## Crystals that contain nickel: net spin moments per atom

For 12 crystals that contain nickel we calculated the net spin moments per atom with LDA in SIESTA. The values are set out in the following table. Structural relaxation was carried out separately, with rev-vdW-DF2, prior to these calculations. Mean atomic mass is included for reference. It is set by the formula and is not a calculated quantity.

```
crystal      structure  mean atomic mass (u)  net moment per atom (μB)
NiCl2             R-3m                    43                     0.667
FeNiCl4           C2/m                    43                     1.000
MnNiI2Cl2           Cm                    73                     1.143
Ga2NiS4           C2/m                    47                     0.000
Ni2BrCl3          C2/m                    51                     0.667
NiPO3             C2/m                    28                     0.400
CdNi2Br6          C2/m                    79                     0.444
CrNiBr3Cl3          R3                    57                     0.237
Fe2NiSe3        P2_1/m                    68                     0.000
NiIBr              R3m                    88                     0.000
CrTl2Ni3Se4      P-4m2                    95                     0.223
NiPS3             C2/m                    37                     0.000
```

The mean atomic mass shows no clear dependence on the net spin moment per atom in these results. Averaged over the 5 crystals that contain chlorine, the net spin moment per atom is 0.743 μB. For the others the mean is 0.152 μB.